The mean nearest-neighbour distance, density and formation energy of 15 crystals of space group C2/m were calculated with r2SCAN in VASP and are listed below. Mean atomic mass: taken from the formula, not from the calculations.

| crystal | mean atomic mass (u) | mean nearest-neighbour distance (Å) | density (g/cm³) | formation energy (eV/atom) |
|---|---|---|---|---|
| HfTi2WO8 | 48.8 | 1.9790 | 7.2 | −3.0980 |
| HfNb3O8 | 48.8 | 2.0393 | 6.8 | −3.0164 |
| Sc2Ge2O7 | 31.6 | 1.8086 | 4.2 | −2.7946 |
| LiVPO5 | 21.1 | 1.6387 | 2.7 | −2.5148 |
| MgZn2CdSi2O8 | 32.3 | 1.7988 | 5.3 | −2.3175 |
| LaLuSe3 | 110.2 | 2.7944 | 6.4 | −2.0976 |
| ZrHf5N6 | 89.0 | 2.2356 | 12.8 | −1.9925 |
| LaInAu2O4 | 89.0 | 2.0810 | 8.6 | −1.7510 |
| Al2FeRuO6 | 30.7 | 1.8755 | 4.2 | −1.2725 |
| MnH4Cl2O2 | 18.0 | 1.3780 | 2.3 | −1.2577 |
| TiVB2 | 30.1 | 2.0286 | 5.1 | −0.8758 |
| Pb6Te3Se2S | 151.3 | 3.1084 | 8.0 | −0.5819 |
| Sn4SeS3 | 81.2 | 2.9085 | 5.4 | −0.3947 |
| Cu3BiTe4 | 113.8 | 2.6987 | 7.5 | −0.0144 |
| W5Te8 | 149.2 | 2.6824 | 10.3 | 0.1144 |

In most cases, the crystal with the higher mean atomic mass also has the larger mean nearest-neighbour distance. An exception: the mean atomic mass of MgZn2CdSi2O8 is higher than that of TiVB2 (32.3 u against 30.1 u), but its mean nearest-neighbour distance is smaller (1.7988 Å against 2.0286 Å). W5Te8 and Sn4SeS3 also depart from the tendency: the mean atomic mass of W5Te8, 149.2 u, is higher than that of Sn4SeS3, 81.2 u, but the mean nearest-neighbour distance of W5Te8, 2.6824 Å, is smaller than that of Sn4SeS3, 2.9085 Å. Range of the mean nearest-neighbour distance: from 1.3780 Å for MnH4Cl2O2 to 3.1084 Å for Pb6Te3Se2S.